**Results for films with (110) faces: ionisation energy, band gap and electron affinity**

The table below gives the ionisation energy, band gap and electron affinity of 8 films with (110) faces. All values were calculated with HSE06@PBE in GPAW 26.7.0. The crystal structures had been relaxed with PBEsol before these calculations.

```
crystal        crystal structure             film  ionisation energy (eV)  band gap (eV)  electron affinity (eV)
Sn7Se5S2(110)               C2/m            8.1 Å                    5.04          1.232                     3.8
GeO2(110)                 C222_1           13.2 Å                    8.30          2.390                     5.9
LiAgCl2(110)              P4/mmm           10.7 Å                    6.20          2.968                     3.2
SiC(110)             zinc blende  7.7 Å, H-capped                    5.73          3.028                     2.7
NaBr(110)              rock salt            4.2 Å                    7.05          4.999                     2.1
ZrHfO4(110)               I4_1/a            7.1 Å                    7.01          5.577                     1.4
ZrO2(110)               I4_1/amd            5.6 Å                    7.92          5.820                     2.1
CsSrCl3(110)                Cmcm            8.3 Å                    7.86          6.106                     1.8
```

- If one sorts the crystals by electron affinity, the band gap mostly moves the other way: a larger electron affinity tends to come with a smaller band gap.
- One exception is GeO2(110). Its electron affinity is larger than that of Sn7Se5S2(110) (5.9 eV against 3.8 eV), and still its band gap, at 2.390 eV, is larger than that of Sn7Se5S2(110), at 1.232 eV.
- The band gap ranges from 1.232 eV for Sn7Se5S2(110) to 6.106 eV for CsSrCl3(110).